### Computed density and volume per atom across crystals of space group Cmcm

Calculations with PET-OMAD-S in UPET provided the density and volume per atom of 13 crystals of space group Cmcm, which are summarized in the table below. Note on the table: the mean atomic mass follows from the formula and is not an output of the calculations.

| crystal | density (g/cm³) | mean atomic mass (u) | volume per atom (Å³) |
|---|---|---|---|
| SiO2 | 1.764 | 20 | 18.854 |
| CaCuO2 | 4.568 | 34 | 12.326 |
| YVAl6 | 3.757 | 38 | 16.669 |
| Al3CoNiCu | 5.968 | 44 | 12.156 |
| SrMg2 | 2.444 | 45 | 30.849 |
| SrCuO2 | 5.418 | 46 | 14.033 |
| TiNb2N3 | 7.576 | 46 | 10.071 |
| YAlSi | 4.170 | 48 | 19.113 |
| BaCuO2 | 5.960 | 58 | 16.222 |
| Na2AuAs | 5.947 | 79 | 22.191 |
| RhRu2 | 12.654 | 102 | 13.343 |
| Ta3As2P | 12.094 | 121 | 16.560 |
| Hg2PbP2 | 9.558 | 134 | 23.293 |

When the crystals are compared pairwise, the one with the higher density mostly has the higher mean atomic mass too. Against this trend, Al3CoNiCu has a higher density than YAlSi (5.968 g/cm³ versus 4.170 g/cm³), and still the mean atomic mass of Al3CoNiCu is lower: 44 u against 48 u. Since density equals mean atomic mass over volume per atom, YAlSi can be less dense than Al3CoNiCu despite its heavier atoms. This is the case here, because each atom of YAlSi occupies 19.113 Å³ against 12.156 Å³ for Al3CoNiCu.